## Films with (110) faces: minimum direct gap and ionisation energy

SIESTA 5.4.2 was used with LDA for all entries. The table holds minimum direct gap and ionisation energy. It covers 17 films with (110) faces. Before these calculations, the structures were relaxed. The method for that step was PBE.

```
crystal	crystal structure	film	minimum direct gap (eV)	ionisation energy (eV)
HfC(110)	zinc blende	7.1 Å	0.33	3.256
Sc4AlN5(110)	I4/mmm	8.9 Å	0.33	3.679
ScAlN2(110)	P4/mmm	4.3 Å	1.17	3.766
ScAuSn(110)	half-Heusler	4.6 Å	0.50	4.187
Sc2InN3(110)	I4/mmm	6.9 Å	1.10	4.290
MgO(110)	–	14 Å, Mg at the surface	2.11	4.689
SnTe(110)	rock salt	9.0 Å	0.60	4.722
MgHf2IN3(110)	P4/mmm	6.7 Å	0.24	4.858
GaSb(110)	zinc blende	4.4 Å	1.35	4.937
SiC(110)	zinc blende	6.2 Å, H-capped	2.43	5.294
MgSiN2(110)	I-42d	8.2 Å	2.63	5.455
CuBS2(110)	I-42d	7.1 Å	1.55	5.508
GeSe2(110)	I-42d	12.9 Å	1.39	6.091
ZrHfO4(110)	I4_1/a	3.6 Å	3.69	6.501
MgCO3(110)	Pnma	9.4 Å	3.59	6.625
In2Ge2O7(110)	C2/m	16.0 Å	1.41	7.486
ScAsO4(110)	I4_1/amd	7.2 Å	2.87	7.952
```

Compare the minimum direct gap with the ionisation energy. Crystals with a larger minimum direct gap mostly have a higher ionisation energy too. This is a tendency, not a rule. An exception is ScAlN2(110) compared with MgHf2IN3(110). Its minimum direct gap is larger: 1.17 eV versus 0.24 eV. Its ionisation energy is lower: 3.766 eV versus 4.858 eV. The same kind of exception appears with MgSiN2(110) and In2Ge2O7(110). MgSiN2(110) has the larger minimum direct gap of the two. It has 2.63 eV, and In2Ge2O7(110) has 1.41 eV. The ionisation energy of MgSiN2(110) is nonetheless lower. MgSiN2(110) has 5.455 eV, and In2Ge2O7(110) has 7.486 eV.